We calculate the volume per atom and formation energy of 10 crystals that contain germanium with PBE in Quantum ESPRESSO and collect the values in the table below.

```json
[
  {"crystal": "Si5GeN8 (Pm)", "volume per atom (Å³)": 10.96, "formation energy (eV/atom)": -0.91},
  {"crystal": "SrGeTeS6 (P-31m)", "volume per atom (Å³)": 25.63, "formation energy (eV/atom)": -0.29},
  {"crystal": "Ge2SnSe3 (I4/mmm)", "volume per atom (Å³)": 24.51, "formation energy (eV/atom)": -0.27},
  {"crystal": "ZrGeH3 (Cmcm)", "volume per atom (Å³)": 10.38, "formation energy (eV/atom)": -0.25},
  {"crystal": "Ni4GeS8 (F-43m)", "volume per atom (Å³)": 17.63, "formation energy (eV/atom)": -0.23},
  {"crystal": "WMoSi2Ge2 (Amm2)", "volume per atom (Å³)": 14.48, "formation energy (eV/atom)": -0.20},
  {"crystal": "RuMoSi2Ge2 (Amm2)", "volume per atom (Å³)": 14.36, "formation energy (eV/atom)": -0.16},
  {"crystal": "Mo2GeC (P-6m2)", "volume per atom (Å³)": 13.05, "formation energy (eV/atom)": -0.01},
  {"crystal": "Si2GeSn2CN8 (Pm)", "volume per atom (Å³)": 12.10, "formation energy (eV/atom)": 0.02},
  {"crystal": "TiSiGe2 (P-4m2)", "volume per atom (Å³)": 23.69, "formation energy (eV/atom)": 0.35}
]
```

Sorting by the formation energy leaves the volume per atom without any clear pattern. The formation energy ranges from -0.91 eV/atom for Si5GeN8 to 0.35 eV/atom for TiSiGe2. PBE usually gives volumes slightly larger than measured, and so densities slightly too low.